**Point defects in crystals that contain oxygen and their distance to the site's neighbours and change in volume per atom**

Below you'll find distance to the site's neighbours and change in volume per atom for 10 point defects in crystals that contain oxygen. These are calculated values. I used the chgnet package with CHGNet 0.3.0.

| crystal | crystal structure | defect | mean distance to neighbours (Å) | change in volume (%) |
|---|---|---|---|---|
| MgO | rock salt | 12.5% Nb | 2.249 | 3.72 |
| LiNbWO6 | R3 | Na-doped, cell of 36 atoms | 2.431 | 2.89 |
| ScNbPb2O6 | Amm2 | 16.7% N | 2.223 | 2.23 |
| LiTaO3 | R3c | Zr-doped, cell of 40 atoms | 2.108 | 1.41 |
| WMoO6 | P4mm | Ta-doped, −1.5% biaxial strain in the (001) plane, cell of 32 atoms | 1.918 | 1.39 |
| Ga2O3 | C2/m | 8.33% N | 1.948 | 0.68 |
| CoPdO2 | R-3m | 14.3% Fe | 1.975 | -0.30 |
| TiO2 | Pnma | N-doped, cell of 24 atoms | 1.795 | -0.32 |
| V2Mn2O7 | C2/m | Fe-doped, cell of 33 atoms | 2.153 | -0.62 |
| GaIn3O6 | R3 | Si-doped, cell of 40 atoms | 1.854 | -1.12 |

The distance to the site's neighbours ranges from 1.795 Å for N-doped TiO2 to 2.431 Å for Na-doped LiNbWO6. There is a rough trend. A larger distance to the site's neighbours mostly comes with a larger change in volume per atom. Ta-doped WMoO6 and Fe-doped V2Mn2O7 are a counterexample. With 2.153 Å against 1.918 Å, Fe-doped V2Mn2O7 has the larger distance to the site's neighbours. But its change in volume per atom is smaller: -0.62 %, against 1.39 % for Ta-doped WMoO6.